**Crystals that contain selenium: calculated band gaps**

The band gaps of 8 crystals that contain selenium are listed below. They were computed with VASP, using r2SCAN. These calculations start from structures relaxed with rev-vdW-DF2. The mean atomic mass in the table was not calculated. It is taken from the formula.

```
crystal     structure  mean atomic mass (u)  band gap (eV)
WMo3Te6Se2       P3m1                 116.3           0.72
WMoTe3Se         P3m1                 123.6           0.71
Te3Se4O5         Amm2                  64.9           0.00
GaSbTeSe2          Cm                  95.4           0.00
PbSe        rock salt                 143.1           0.67
MnFeSe2         P-4m2                  67.2           0.00
WSn4Se8S2        P3m1                  90.3           0.00
WSe2              R3m                 113.9           1.13
```

Among the crystals, 4 contain tungsten. Their mean band gap is 0.64 eV, against 0.17 eV for the rest. The table shows a link between the two properties. A larger band gap mostly comes with a higher mean atomic mass. The tendency fails for WSe2 and PbSe. Of the two, WSe2 has the larger band gap, with 1.13 eV against 0.67 eV. But the mean atomic mass of WSe2 is lower: 113.9 u against 143.1 u.